The table collects calculated distance to the site's neighbours and change in volume per atom for 7 point defects in crystals that contain magnesium. The method was PBEsol, and the program GPAW 26.7.0.

```
crystal,crystal structure,defect,mean distance to neighbours (Å),change in volume (%)
Mg,hcp,6.25% Ag,3.07,-3.62
Mg3Ti2O7,Cmc2_1,25% V,1.93,-0.80
MgGeO3,Cm,25% Cu,2.13,-0.65
MgGa3,P6_3/mmc,"Al-doped, cell of 24 atoms",2.93,-0.42
MgCdO2,P-4m2,"In-doped, cell of 32 atoms",2.09,2.07
Mg2OsH6,Fm-3m,"Sr-doped, cell of 36 atoms",2.50,6.18
Mg4ZrSnO8,P2/m,25% Bi,2.65,10.82
```

In this table, distance to the site's neighbours and change in volume per atom show no clear relation to each other.